The table lists band gaps for 10 crystals that contain magnesium, calculated at the LDA level with Elk. Structures used here come from an earlier relaxation with PBEsol. Unlike the other columns, the mean atomic mass follows directly from the formula.

| crystal | mean atomic mass (u) | band gap (eV) |
|---|---|---|
| Lu2MgAl (Heusler) | 100.3 | 0.00 |
| LiMgPtSn (F-43m) | 86.3 | 0.00 |
| MgInNi2 (Heusler) | 64.1 | 0.00 |
| CaMgAsBr (Pmm2) | 54.8 | 0.89 |
| Mg3Cd3P4 (P-42m) | 53.4 | 0.30 |
| MgGeSeS (R3m) | 52.0 | 0.82 |
| MgSe (wurtzite) | 51.6 | 2.40 |
| MgSe (zinc blende) | 51.6 | 2.41 |
| YMg3Si2 (P6/mmm) | 36.3 | 0.00 |
| Na5Mg (P-62m) | 23.2 | 0.00 |

MgGeSeS and MgSe (wurtzite) have nearly the same mean atomic mass (52.0 u and 51.6 u) but clearly different band gaps (0.82 eV and 2.40 eV). No clear link between mean atomic mass and band gap appears among these crystals. Averaged over the 3 crystals that contain selenium, the band gap is 1.88 eV, compared with 0.17 eV for the rest.

Measured band gaps are usually larger than those from LDA.